Each of the 10 crystals of space group I-42d in the table was calculated with PET-OMat-S using UPET 0.3.1, and the columns give their shear modulus and Poisson's ratio.

| crystal | shear modulus (GPa) | Poisson's ratio |
|---|---|---|
| Zr2HfN4 | 25 | 0.406 |
| LiGaTe2 | 14 | 0.273 |
| BeSiAs2 | 55 | 0.209 |
| LiAlTe2 | 13 | 0.294 |
| InBN2 | 117 | 0.266 |
| CdSnSb2 | 12 | 0.354 |
| ZnSiSb2 | 31 | 0.241 |
| Sc2GeTe | 5 | 0.446 |
| LiInTe2 | 9 | 0.328 |
| LaY3Al8 | 55 | 0.195 |

Of the crystals listed, InBN2 has the highest shear modulus, 117 GPa, and Sc2GeTe the lowest, 5 GPa. There is a general tendency in the table for the shear modulus to be lower when the Poisson's ratio is higher. An exception is found in Zr2HfN4 and LiAlTe2, where the crystal with the higher Poisson's ratio, Zr2HfN4 (0.406 against 0.294), has the higher shear modulus, 25 GPa against 13 GPa.